For 8 crystals of space group C2/m that contain oxygen, I give the band gaps below. These are calculated values, obtained with r2SCAN as implemented in VASP. The geometries come from an earlier relaxation with PBE. The column for mean atomic mass is derived from each formula, not computed.

```
crystal,band gap (eV),mean atomic mass (u)
Sr3CdFe2O6,0.00,48.6
Rb8NbGaO8,0.00,54.1
In2Si2O7,3.31,36.2
Zn2P2O7,4.24,27.7
LuGaAg2O4,1.41,65.6
NaAuO2,1.48,63.0
HfGe3O8,2.22,43.7
Si3GeO8,4.33,23.7
```

Crystals with a higher mean atomic mass mostly have a smaller band gap, though not in every case. I note an exception in NaAuO2 and Sr3CdFe2O6. The mean atomic mass is 63.0 u for NaAuO2 and 48.6 u for Sr3CdFe2O6, and the band gap is 1.48 eV and 0.00 eV, so the band gap of NaAuO2 is larger.